**Calculated volume per atom and elastic constant C12 for crystals that contain cadmium**

This table holds calculated volume per atom and elastic constant C12 for 18 crystals that contain cadmium. The method was LDA, and the program VASP 6.6.1. Mean atomic masses follow from the formulas alone and are not part of the computed results.

| crystal | structure | volume per atom (Å³) | C12 (GPa) | mean atomic mass (u) |
|---|---|---|---|---|
| CdO | rock salt | 12.62 | 122.76 | 64.20 |
| CdAg | CsCl type | 17.49 | 112.31 | 110.14 |
| CdAg | P4/mmm | 17.49 | 85.45 | 110.14 |
| Cd2SeS | P4/mmm | 20.48 | 71.75 | 83.96 |
| Al2Cd | CdI2 type | 17.67 | 66.80 | 55.46 |
| Mg2CdCu | Heusler | 16.92 | 65.74 | 56.14 |
| Cd2C | antifluorite | 15.69 | 60.84 | 78.94 |
| Cd2Si | antifluorite | 20.89 | 59.25 | 84.30 |
| Cd6SeS5 | P3m1 | 24.58 | 57.17 | 76.14 |
| Zn2CdS3 | P3m1 | 20.35 | 55.79 | 56.56 |
| LiCdN | half-Heusler | 12.05 | 55.61 | 44.45 |
| CdHgSeS | R3m | 26.06 | 51.36 | 106.01 |
| Cd2Sn2Se3S | R3m | 23.12 | 51.21 | 91.40 |
| MgCdSe2 | P3m1 | 26.38 | 47.13 | 73.66 |
| Zn2CdSe3 | P3m1 | 23.48 | 47.00 | 80.01 |
| MgCdGe | half-Heusler | 20.97 | 44.64 | 69.78 |
| CdHgS2 | P-4m2 | 24.44 | 44.58 | 94.28 |
| Zn2CdTe3 | P3m1 | 29.03 | 36.02 | 104.33 |

Among these crystals the elastic constant C12 is highest for CdO (122.76 GPa) and lowest for Zn2CdTe3 (36.02 GPa). A larger volume per atom mostly goes together with a lower elastic constant C12 in this table. An exception is found in Cd2SeS and LiCdN: the volume per atom of Cd2SeS is larger (20.48 Å³ against 12.05 Å³), but its elastic constant C12 of 71.75 GPa is higher than the 55.61 GPa of LiCdN. With a volume per atom of 17.49 Å³, CdAg (CsCl type) is close to Al2Cd (17.67 Å³). The elastic constant C12 of the two is nonetheless quite different, 112.31 GPa for CdAg (CsCl type) and 66.80 GPa for Al2Cd. A mean elastic constant C12 of 46.27 GPa is found for the 3 crystals that contain zinc, and one of 66.44 GPa for the others. The elastic constant C12 drops at each step of the series Zn2CdS3 55.79 GPa, Zn2CdSe3 47.00 GPa, Zn2CdTe3 36.02 GPa, in which one element descends its group.